## Calculated effective electron mass and band gap of crystals that contain cadmium

I calculated the effective electron mass and band gap of 11 crystals that contain cadmium with PBEsol, using the unnamed code, and the values are collected below.

```
crystal              electron mass (mₑ)  band gap (eV)
Cd3Br2Cl2F2 (Fmmm)                0.297          2.136
MnCd2S3 (I-4m2)                   0.249          0.946
K4CdAsP (R3m)                     0.246          0.742
Mg2ZnCdO4 (Pmm2)                  0.240          1.275
YInCdO4 (R3m)                     0.199          1.007
Mg3CdSe4 (P-43m)                  0.161          1.931
MgCd5SeS5 (P31m)                  0.138          1.286
GaCd2AgSeS3 (Cm)                  0.102          0.748
GaCd2AgSe2S2 (Fmm2)               0.083          0.633
Cd3Se2S (Cc)                      0.067          0.629
Cd2Si2Sb3P (C2)                   0.056          0.407
```

Cd3Br2Cl2F2 has the largest effective electron mass in the table (0.297 mₑ), and Cd2Si2Sb3P has the smallest effective electron mass (0.056 mₑ). Most crystals with a larger effective electron mass also have a larger band gap. MnCd2S3 and Mg3CdSe4 go against this. MnCd2S3 has the larger effective electron mass of the two (0.249 mₑ against 0.161 mₑ), but its band gap of 0.946 eV is smaller than the 1.931 eV of Mg3CdSe4. Band gaps calculated with PBEsol are usually smaller than measured ones.